## Table of band gap and surface energy for films that contain indium

This table holds calculated band gap and surface energy for 11 films that contain indium. The method was PBE, run in Quantum ESPRESSO 7.5.

```json
[
  {"crystal": "Sc5InN6(010)", "crystal structure": "Cmmm", "film": "20.5 Å", "band gap (eV)": 0.38, "surface energy (J/m²)": 1.152},
  {"crystal": "InN(001)", "crystal structure": "rock salt", "film": "7.1 Å", "band gap (eV)": 0.00, "surface energy (J/m²)": 0.746},
  {"crystal": "AlInP2(11-20)", "crystal structure": "R3m", "film": "10.1 Å", "band gap (eV)": 1.15, "surface energy (J/m²)": 0.677},
  {"crystal": "In5AsP4(100)", "crystal structure": "Imm2", "film": "6.4 Å", "band gap (eV)": 0.69, "surface energy (J/m²)": 0.596},
  {"crystal": "In3NiAg(11-20)", "crystal structure": "P3m1", "film": "7.0 Å", "band gap (eV)": 0.00, "surface energy (J/m²)": 0.590},
  {"crystal": "InAgSn(010)", "crystal structure": "Cm", "film": "6.4 Å", "band gap (eV)": 0.00, "surface energy (J/m²)": 0.438},
  {"crystal": "GaIn2Sb2P(010)", "crystal structure": "Imm2", "film": "20.0 Å", "band gap (eV)": 0.00, "surface energy (J/m²)": 0.377},
  {"crystal": "InBi(100)", "crystal structure": "P4/nmm", "film": "9.9 Å", "band gap (eV)": 0.00, "surface energy (J/m²)": 0.367},
  {"crystal": "GaInS3(010)", "crystal structure": "Cm", "film": "5.8 Å", "band gap (eV)": 1.91, "surface energy (J/m²)": 0.360},
  {"crystal": "CuInS2(11-20)", "crystal structure": "P3m1", "film": "3.9 Å", "band gap (eV)": 1.05, "surface energy (J/m²)": 0.239},
  {"crystal": "GaInBi2(001)", "crystal structure": "P4_2/nmc", "film": "4.9 Å", "band gap (eV)": 0.00, "surface energy (J/m²)": 0.203}
]
```

The surface energy is highest for Sc5InN6(010) and lowest for GaInBi2(001). The values are 1.152 J/m² and 0.203 J/m². No clear trend links the band gap to the surface energy in these crystals. InBi(100) and GaInS3(010) have nearly the same surface energy, 0.367 J/m² and 0.360 J/m². Their band gap differs clearly, 0.00 eV against 1.91 eV. The crystals that contain gallium number 3. They have a mean surface energy of 0.313 J/m². For the rest it is 0.601 J/m².